Listed here are 19 crystals of three elements together with their volume per atom and density, which were computed with SevenNet-0+D3(BJ) using SevenNet 0.13.0. The mean atomic mass needs no calculation of the crystal and is obtained from the formula alone.

| crystal | volume per atom (Å³) | mean atomic mass (u) | density (g/cm³) |
|---|---|---|---|
| Si3SnO8 (P2/m) | 8.98 | 27.6 | 5.101 |
| Li8PbO6 (R-3) | 9.02 | 23.9 | 4.401 |
| Mg2SiO4 (P-3m1) | 10.45 | 20.1 | 3.193 |
| Sc3InN4 (I4/mmm) | 11.55 | 38.2 | 5.492 |
| Zn2SnO4 (spinel) | 11.81 | 44.8 | 6.299 |
| SrTiO3 (R3m) | 12.03 | 36.7 | 5.065 |
| BaTiO3 (Amm2) | 13.13 | 46.6 | 5.897 |
| LaAlO3 (R3m) | 13.41 | 42.8 | 5.296 |
| SbPO4 (P2_1/m) | 13.48 | 36.1 | 4.448 |
| MgZrF6 (Fm-3m) | 16.32 | 28.7 | 2.920 |
| MoSeS (R3m) | 18.50 | 69.0 | 6.193 |
| ZrHfS4 (Pmmn) | 20.07 | 66.3 | 5.488 |
| ReTeS (F-43m) | 21.18 | 115.3 | 9.037 |
| Sb4Se3S3 (Pmc2_1) | 24.25 | 82.0 | 5.617 |
| Sb4Se5S (Pmn2_1) | 25.74 | 91.4 | 5.895 |
| In2AsP (Pmn2_1) | 26.76 | 83.9 | 5.204 |
| BaWS4 (I4_1/a) | 27.46 | 74.9 | 4.529 |
| BiSbTe3 (C2/m) | 32.48 | 142.7 | 7.295 |
| SbAsI6 (R3) | 39.27 | 119.8 | 5.064 |

The mean atomic mass and the volume per atom tend to rise together: where the mean atomic mass is higher, the volume per atom is mostly larger too. The tendency does not hold for every pair. Zn2SnO4 has the higher mean atomic mass (44.8 u against 28.7 u for MgZrF6), yet its volume per atom of 11.81 Å³ is smaller than that of MgZrF6, at 16.32 Å³. Among the entries, SbAsI6 has the largest volume per atom at 39.27 Å³, while Si3SnO8 has the smallest, at 8.98 Å³. A mean volume per atom of 11.54 Å³ is found for the 8 crystals that contain oxygen, against 23.96 Å³ for all other entries.